### Table of mean nearest-neighbour distance, density of states near the Fermi level and work function across films that contain nickel

Using PBE in CP2K 2026.2, we computed the mean nearest-neighbour distance, density of states near the Fermi level and work function of 11 films that contain nickel. The table summarizes what came out.

| crystal | crystal structure | film | mean nearest-neighbour distance (Å) | DOS within 0.2 eV of the Fermi level (states/eV per atom) | work function (eV) |
|---|---|---|---|---|---|
| NiSi(100) | – | 10 Å, Si at the surface | 2.28 | 0.4 | 4.9 |
| CoNiSiGe(001) | – | 9 Å, Co at the surface | 2.34 | 0.5 | 4.5 |
| NiPdSiGe(010) | Pmc2_1 | 5.9 Å | 2.38 | 0.5 | 4.2 |
| NiPdGe2(100) | – | 9 Å, Ni at the surface | 2.43 | 0.5 | 4.4 |
| AlNi(10-10) | R-3m | 6.3 Å | 2.44 | 0.6 | 4.2 |
| Al3Ni2Cu(010) | Cmmm | 6.1 Å | 2.49 | 0.5 | 4.5 |
| AlNiCu(100) | Imm2 | 4.1 Å | 2.50 | 0.8 | 4.2 |
| Al2Ni(001) | Immm | 12.0 Å | 2.56 | 0.5 | 4.0 |
| Hf2TiNi3(010) | – | 15 Å, Ti at the surface | 2.58 | 0.9 | 4.0 |
| NiSb(10-10) | NiAs type | 13.8 Å | 2.58 | 0.7 | 4.6 |
| Nb2NiW3(100) | – | 10 Å, Ni at the surface | 2.64 | 1.1 | 3.8 |

Of the crystals listed, Nb2NiW3(100) has the largest mean nearest-neighbour distance (2.64 Å) and NiSi(100) has the smallest mean nearest-neighbour distance (2.28 Å). In most rows, a higher density of states near the Fermi level is paired with a larger mean nearest-neighbour distance. Treat this as a tendency, not a rule. When AlNi(10-10) and Al2Ni(001) are compared, the tendency is reversed: AlNi(10-10) has the higher density of states near the Fermi level, 0.6 states/eV per atom against 0.5 states/eV per atom, yet its mean nearest-neighbour distance is smaller, 2.44 Å against 2.56 Å.